Table of gap between filled and empty levels and maximum atomic spin moment for point defects in crystals that contain nitrogen

For 14 point defects in crystals that contain nitrogen, the table gives the gap between filled and empty levels and maximum atomic spin moment calculated with r2SCAN in VASP. The crystal structures had been relaxed with PBE before these calculations.

```
crystal	crystal structure	defect	gap between filled and empty levels (eV)	max. spin moment of an atom (μB)
SrLiN	P4_2/mmc	Sr interstitial, cell of 25 atoms	0.00	0.00
AlN	wurtzite	Al interstitial, cell of 37 atoms	0.00	0.05
Hf3Si3N8	R3	N vacancy (next to 3 Si), cell of 27 atoms	0.00	0.09
Ca3BN3	P4/mmm	N vacancy (5-fold site), cell of 27 atoms	0.00	0.09
Al5GaN6	P31m	Pb-doped, cell of 36 atoms	0.21	0.19
ScAl3N4	Pmm2	Pb-doped, cell of 32 atoms	0.31	0.20
ScAl4InN6	Cm	25% Cd	0.00	0.21
ScAl5N6	R3	C-doped, cell of 24 atoms	0.24	0.27
Al2InN3	Cmc2_1	16.7% C	0.00	0.31
Si3N4	I-43d	12.5% C	0.61	0.39
Si4GeSnN8	Pm	N-on-Si antisite (site 4 of 4), cell of 28 atoms	0.93	0.40
ScAlN2	P-4m2	Al vacancy, cell of 31 atoms	0.53	0.43
GaIn2N3	P3m1	Ga vacancy (site 1 of 2), cell of 35 atoms	0.05	0.51
Si2GeN4	I-42d	Si vacancy, cell of 27 atoms	0.58	0.54
```

The table shows a tendency for a larger gap between filled and empty levels to go along with a larger maximum atomic spin moment. One exception is Pb-doped Al5GaN6: its gap between filled and empty levels is larger than that of Al2InN3 with 16.7% C (0.21 eV against 0.00 eV), yet its maximum atomic spin moment is smaller (0.19 μB against 0.31 μB). Another such case involves Pb-doped ScAl3N4 and the Ga vacancy in GaIn2N3. Although the gap between filled and empty levels of Pb-doped ScAl3N4 (0.31 eV) is larger than that of the Ga vacancy in GaIn2N3 (0.05 eV), the maximum atomic spin moment of Pb-doped ScAl3N4 is smaller, at 0.20 μB compared with 0.51 μB. The largest maximum atomic spin moment in the table belongs to the Si vacancy in Si2GeN4 (0.54 μB), the smallest to the Sr interstitial in SrLiN (0.00 μB).